Crystals of space group P4/mmm that contain iron and their minimum optical phonon frequency and maximum atomic spin moment

The table below covers 7 crystals of space group P4/mmm that contain iron. The minimum optical phonon frequency and maximum atomic spin moment in it were calculated with r2SCAN, using the unnamed code. The mean atomic mass column is just worked out from the formula of each crystal.

```
crystal,mean atomic mass (u),min. optical phonon at Γ (cm⁻¹),max. spin moment of an atom (μB)
V2AlFe3,49,155.27,1.9
FeNi,57,211.59,3.0
FeNiPd2,82,131.94,3.5
FeNiPt2,126,101.86,3.5
FePt,125,162.47,3.3
FeCoPt2,126,89.19,3.4
FePdPt2,138,103.03,3.6
```

The minimum optical phonon frequency spans from 89.19 cm⁻¹ for FeCoPt2 up to 211.59 cm⁻¹ for FeNi. Now compare mean atomic mass with minimum optical phonon frequency: crystals with a higher mean atomic mass mostly have a lower minimum optical phonon frequency.

Not every crystal fits, though. FePdPt2 has a mean atomic mass of 138 u against 126 u for FeCoPt2, but its minimum optical phonon frequency, at 103.03 cm⁻¹, is higher than the 89.19 cm⁻¹ of FeCoPt2. If you look at FePt and FeCoPt2, the mean atomic mass is close, 125 u versus 126 u, but the minimum optical phonon frequency is 162.47 cm⁻¹ versus 89.19 cm⁻¹, which is a clear difference. For the minimum optical phonon frequency, the 4 crystals that contain platinum give a mean of 114.14 cm⁻¹, and all the others a mean of 166.27 cm⁻¹.